### Effective hole mass, electronic permittivity and volume per atom for crystals of space group Amm2 that contain oxygen

This table holds calculated effective hole mass, electronic permittivity and volume per atom for 9 crystals of space group Amm2 that contain oxygen. The method is PBE, and the program is VASP. Unlike the other columns, mean atomic mass is taken from the formula rather than calculated.

```
crystal	hole mass (mₑ)	electronic relative permittivity	mean atomic mass (u)	volume per atom (Å³)
HfTiPb2O6	0.6	6.3	73.7	13.9
CaTiO3	1.3	5.6	27.2	12.0
ZnBe3O4	1.3	3.3	19.6	8.6
Sr2ZrTiO6	1.4	5.2	41.0	13.4
GeSnO3	1.8	5.4	47.9	13.9
TaSbO5	2.0	4.8	54.7	14.1
Mg2ZnCdO4	2.5	3.8	36.3	14.0
BaZr2SnO6	3.2	5.4	53.4	15.1
Li2TaNbO6	3.3	3.3	38.4	14.4
```

The volume per atom is mostly larger where the effective hole mass is larger. CaTiO3 and HfTiPb2O6 break the pattern. The effective hole mass of CaTiO3 is larger (1.3 mₑ against 0.6 mₑ), but its volume per atom is smaller (12.0 Å³ against 13.9 Å³). Averaged over the 3 crystals that contain titanium, the effective hole mass is 1.1 mₑ. Over the remaining crystals it is 2.4 mₑ.

PBE usually gives volumes slightly larger than measured, and so densities slightly too low.